Elemental crystals with their calculated volume per atom, density, maximum zone-centre phonon frequency without LO shift and minimum optical phonon frequency

For each of 8 elemental crystals, the table shows the volume per atom, density, maximum zone-centre phonon frequency without LO shift and minimum optical phonon frequency. These figures were computed with optB88-vdW, using SIESTA.

| crystal | structure | volume per atom (Å³) | density (g/cm³) | max. phonon at Γ, no LO shift (cm⁻¹) | min. optical phonon at Γ (cm⁻¹) |
|---|---|---|---|---|---|
| Cu | hcp | 11.8 | 8.93 | 245 | 98.8 |
| Fe | hcp | 10.2 | 9.14 | 399 | 249.8 |
| Te | P3_221 | 35.5 | 5.97 | 125 | 70.8 |
| Tl | hcp | 31.7 | 10.70 | 87 | 32.8 |
| Sn | P6_3/mmc | 37.2 | 5.29 | 184 | 19.4 |
| Mg | hcp | 22.6 | 1.79 | 254 | 143.2 |
| Zn | hcp | 14.0 | 7.73 | 262 | 122.8 |
| Ir | hcp | 14.8 | 21.63 | 192 | 106.5 |

Among these crystals, Fe has the highest maximum zone-centre phonon frequency without LO shift (399 cm⁻¹) and Tl the lowest maximum zone-centre phonon frequency without LO shift (87 cm⁻¹). Crystals with a higher minimum optical phonon frequency tend to have a higher maximum zone-centre phonon frequency without LO shift as well. Compare Te with Sn. With 70.8 cm⁻¹ against 19.4 cm⁻¹, Te has the higher minimum optical phonon frequency. Its maximum zone-centre phonon frequency without LO shift, however, is lower, at 125 cm⁻¹ against 184 cm⁻¹.